We take 6 crystals that contain molybdenum and compare their formation energy and volume per atom, calculated with PW91 using ABINIT.

```
crystal  structure  formation energy (eV/atom)  volume per atom (Å³)
AgMo     CsCl type                      0.9586                 16.74
AgMo          R-3m                      0.5059                 16.55
AgMo          Cmmm                      0.4987                 16.51
MoSiC2         R3m                      0.2418                 11.72
TiMoSi2      P-6m2                     -0.3383                 15.06
MoP        WC type                     -0.6697                 14.62
```

On the whole, the crystals with a higher formation energy are also the ones with a larger volume per atom. MoSiC2 breaks this: its formation energy is higher than that of TiMoSi2, 0.2418 eV/atom against -0.3383 eV/atom, yet its volume per atom is smaller, 11.72 Å³ against 15.06 Å³. The largest volume per atom belongs to AgMo (CsCl type), at 16.74 Å³, and the smallest volume per atom to MoSiC2, at 11.72 Å³.